The table below has 8 sheets that contain platinum in it. The columns are energy above the bulk and mean nearest-neighbour distance. None of it is measured. It all comes from PBE+D3(BJ) runs in VASP 6.6.1.

```
crystal	form	energy above the bulk (J/m²)	mean nearest-neighbour distance (Å)
PtO2	2 layers	0.48	2.0458
PtSnSeS3	single layer	0.43	2.4452
Pt3Se5S	single layer	0.62	2.4745
HfPtSe2S2	single layer	0.48	2.4754
PtAsBr	4 layers	0.51	2.5503
PtPI	2 layers	0.81	2.5508
Pt2Te2SeS	single layer	0.85	2.5741
Pt3Te2	single layer	0.75	2.6452
```

Now compare the mean nearest-neighbour distance with the energy above the bulk. A larger mean nearest-neighbour distance mostly comes with a higher energy above the bulk. Here's an exception. The mean nearest-neighbour distance of PtSnSeS3, 2.4452 Å, is larger than the 2.0458 Å of PtO2. Even so, the energy above the bulk of PtSnSeS3 is lower: 0.43 J/m², where PtO2 has 0.48 J/m². For the mean nearest-neighbour distance, the two ends are Pt3Te2 at 2.6452 Å and PtO2 at 2.0458 Å. Here's a pair worth a look. Mean nearest-neighbour distance: 2.5503 Å for PtAsBr, 2.5741 Å for Pt2Te2SeS. Close. Energy above the bulk: 0.51 J/m² and 0.85 J/m². Not close.